**Point defects in crystals that contain carbon and their calculated gap between filled and empty levels and maximum atomic spin moment**

Using SIESTA 5.4.2 at the PBE level, the gap between filled and empty levels and maximum atomic spin moment were computed for 9 point defects in crystals that contain carbon, and the table below reports them. A prior relaxation with PBEsol provided the crystal structures on which these calculations are based.

| crystal | crystal structure | defect | gap between filled and empty levels (eV) | max. spin moment of an atom (μB) |
|---|---|---|---|---|
| BaCSNCl | P2_1/m | 25% As | 0.6 | 0.5 |
| Ti2Si3C5 | Cm | B-doped, cell of 30 atoms | 0.5 | 0.3 |
| ScAlTeC | R3m | Sc vacancy, cell of 27 atoms | 0.4 | 0.5 |
| Si5CN8 | I-4 | Si vacancy (site 2 of 2), cell of 55 atoms | 0.3 | 0.5 |
| Na2CO3 | C2/m | 12.5% B | 0.1 | 0.3 |
| Si2CO6 | C2 | B-doped, cell of 54 atoms | 0.0 | 0.2 |
| C | Ia-3 | Ga-doped, cell of 32 atoms | 0.0 | 0.3 |
| SrHfC3N6 | R3 | La-doped, cell of 44 atoms | 0.0 | 0.2 |
| TiSiC2 | P3m1 | Nb-doped, cell of 48 atoms | 0.0 | 0.1 |

For most pairs of crystals in the table, the one whose gap between filled and empty levels is larger also has the larger maximum atomic spin moment. The comparison between B-doped Ti2Si3C5 and the Si vacancy in Si5CN8 departs from this pattern, since B-doped Ti2Si3C5 has the larger gap between filled and empty levels, 0.5 eV against 0.3 eV, while its maximum atomic spin moment is smaller, 0.3 μB against 0.5 μB.